# Defect formation energy, outward shift of the neighbours and maximum shift of a host atom of tin vacancies

The table below lists the defect formation energy, outward shift of the neighbours and maximum shift of a host atom of 14 tin vacancies, all calculated with PBEsol in GPAW.

```json
[
  {"crystal": "Si2GeSn", "crystal structure": "P3m1", "defect": "Sn vacancy, cell of 35 atoms", "defect formation energy (eV)": 2.31, "mean outward shift of neighbours (Å)": -0.653, "max. shift of a host atom (Å)": 0.781},
  {"crystal": "Si5Ge7Sn2", "crystal structure": "Imm2", "defect": "Sn vacancy, cell of 27 atoms", "defect formation energy (eV)": 2.09, "mean outward shift of neighbours (Å)": -0.551, "max. shift of a host atom (Å)": 0.765},
  {"crystal": "Ge5Sn", "crystal structure": "Cm", "defect": "Sn vacancy (site 2 of 2), cell of 35 atoms", "defect formation energy (eV)": 2.15, "mean outward shift of neighbours (Å)": -0.522, "max. shift of a host atom (Å)": 0.806},
  {"crystal": "Si2Ge3Sn", "crystal structure": "I-4m2", "defect": "Sn vacancy, cell of 29 atoms", "defect formation energy (eV)": 1.51, "mean outward shift of neighbours (Å)": -0.493, "max. shift of a host atom (Å)": 0.587},
  {"crystal": "Ge5Sn3", "crystal structure": "R3m", "defect": "Sn vacancy (site 1 of 3), cell of 31 atoms", "defect formation energy (eV)": 2.36, "mean outward shift of neighbours (Å)": -0.486, "max. shift of a host atom (Å)": 0.566},
  {"crystal": "Si3Ge4Sn", "crystal structure": "P-43m", "defect": "Sn vacancy, cell of 31 atoms", "defect formation energy (eV)": 2.53, "mean outward shift of neighbours (Å)": -0.334, "max. shift of a host atom (Å)": 0.334},
  {"crystal": "Si5Sn2C", "crystal structure": "Cmm2", "defect": "Sn vacancy, cell of 31 atoms", "defect formation energy (eV)": 1.36, "mean outward shift of neighbours (Å)": -0.260, "max. shift of a host atom (Å)": 0.618},
  {"crystal": "Si5Ge4Sn3C4", "crystal structure": "P3m1", "defect": "Sn vacancy (next to 3 C), cell of 47 atoms", "defect formation energy (eV)": 0.76, "mean outward shift of neighbours (Å)": -0.167, "max. shift of a host atom (Å)": 2.400},
  {"crystal": "SiGe4Sn", "crystal structure": "C2", "defect": "Sn vacancy, cell of 23 atoms", "defect formation energy (eV)": 2.34, "mean outward shift of neighbours (Å)": -0.165, "max. shift of a host atom (Å)": 0.619},
  {"crystal": "SnSeS", "crystal structure": "–", "defect": "Sn vacancy (next to 2 S and 4 Se), sheet, cell of 26 atoms", "defect formation energy (eV)": 3.73, "mean outward shift of neighbours (Å)": -0.097, "max. shift of a host atom (Å)": 1.108},
  {"crystal": "MnAuSn", "crystal structure": "half-Heusler", "defect": "Sn vacancy, cell of 23 atoms", "defect formation energy (eV)": 2.80, "mean outward shift of neighbours (Å)": -0.033, "max. shift of a host atom (Å)": 0.033},
  {"crystal": "Si4SnC5", "crystal structure": "R3m", "defect": "Sn vacancy, cell of 39 atoms", "defect formation energy (eV)": 4.36, "mean outward shift of neighbours (Å)": -0.032, "max. shift of a host atom (Å)": 0.161},
  {"crystal": "SiSnC2", "crystal structure": "P3m1", "defect": "Sn vacancy (site 1 of 3), cell of 35 atoms", "defect formation energy (eV)": 6.09, "mean outward shift of neighbours (Å)": -0.004, "max. shift of a host atom (Å)": 0.142},
  {"crystal": "GeSn3O8", "crystal structure": "Immm", "defect": "Sn vacancy (site 1 of 2), cell of 23 atoms", "defect formation energy (eV)": 12.17, "mean outward shift of neighbours (Å)": 0.042, "max. shift of a host atom (Å)": 0.084}
]
```

A larger outward shift of the neighbours usually goes with a higher defect formation energy in this table. The Sn vacancy in Si5Ge4Sn3C4 and the Sn vacancy in Si2GeSn run counter to this tendency. The Sn vacancy in Si5Ge4Sn3C4 has the larger outward shift of the neighbours of the two, -0.167 Å against -0.653 Å, but a lower defect formation energy, 0.76 eV against 2.31 eV. Likewise, the Sn vacancy in Si5Sn2C has a larger outward shift of the neighbours than the Sn vacancy in Ge5Sn (-0.260 Å and -0.522 Å, respectively), but a lower defect formation energy (1.36 eV and 2.15 eV). The defect energies are for neutral defects, with atoms exchanged with the pure elements.